### Elastic constant C44, band gap, transverse speed of sound and elastic constant C11 of crystals that contain sodium

Each row gives elastic constant C44, band gap, transverse speed of sound and elastic constant C11 for one of 9 crystals that contain sodium. The numbers were calculated with PBEsol, using VASP 6.6.1.

```
crystal	structure	C44 (GPa)	band gap (eV)	transverse speed of sound (km/s)	C11 (GPa)
NaGe3	Cu3Au type	20.47	0.000	1.878	78
NaAlSi	P4/nmm	23.67	0.000	3.122	72
NaLi5Bi2	P3m1	12.50	0.503	2.028	59
KNa2P	Heusler	17.15	0.979	2.687	42
Na3AsS4	P-42_1c	3.68	1.405	1.760	49
KNaAl2Te4	I422	13.28	1.422	1.754	34
K3NaTe2O6	P-3	13.52	3.463	2.117	58
KNaGeF6	F-43m	14.70	5.952	2.495	72
NaMgF3	cubic perovskite	36.97	6.005	3.947	159
```

The highest transverse speed of sound in the table belongs to NaMgF3, at 3.947 km/s. The lowest belongs to KNaAl2Te4, at 1.754 km/s. Where the transverse speed of sound is higher, the elastic constant C44 is usually higher too. K3NaTe2O6 breaks the pattern when set beside NaGe3. Its transverse speed of sound is higher (2.117 km/s against 1.878 km/s). Its elastic constant C44, however, is lower (13.52 GPa against 20.47 GPa).